Table of change in volume per atom, substitution energy and distance to the site's neighbours for platinum-doped crystals

The following data cover 10 platinum-doped crystals. For each, the table gives the change in volume per atom, substitution energy and distance to the site's neighbours, calculated with MACE-MPA-0 in MACE.

| crystal | crystal structure | defect | change in volume (%) | substitution energy (eV) | mean distance to neighbours (Å) |
|---|---|---|---|---|---|
| CoSi2 | fluorite | Pt-doped, cell of 24 atoms | 2.773 | 0.256 | 2.480 |
| Co | hcp | Pt-doped, cell of 36 atoms | 1.619 | −0.115 | 2.551 |
| MoN | P6_3mc | Pt-doped, cell of 48 atoms | 1.139 | 3.803 | 2.273 |
| HfFe2 | cubic Laves | Pt-doped, cell of 24 atoms | 1.411 | −0.734 | 2.583 |
| In3Ni2 | P-3m1 | Pt-doped, cell of 30 atoms | 1.249 | −0.681 | 2.848 |
| GaNi6Si | P4/mmm | Pt-doped, cell of 32 atoms | 1.746 | −0.297 | 2.597 |
| Cu2ZnSnS4 | I-42m | Pt-doped, cell of 32 atoms | −0.278 | 1.697 | 2.376 |
| TiNiSi4 | P4/mmm | Pt-doped, cell of 24 atoms | 1.799 | −0.140 | 2.472 |
| MnCuAs | Pnma | Pt-doped, cell of 24 atoms | 1.054 | −0.672 | 2.811 |
| Pd | fcc | Pt-doped, cell of 27 atoms | −0.119 | −0.071 | 2.797 |

The substitution energy ranges from −0.734 eV for Pt-doped HfFe2 to 3.803 eV for Pt-doped MoN. The substitution energy and the distance to the site's neighbours tend to run in opposite directions here. Where the substitution energy is higher, the distance to the site's neighbours is mostly smaller. Compare Pt-doped MnCuAs with Pt-doped HfFe2: the substitution energy of Pt-doped MnCuAs is higher (−0.672 eV against −0.734 eV), while its distance to the site's neighbours is larger (2.811 Å against 2.583 Å). This runs against the tendency. These energies describe neutral defects, where atoms are exchanged with the pure elements.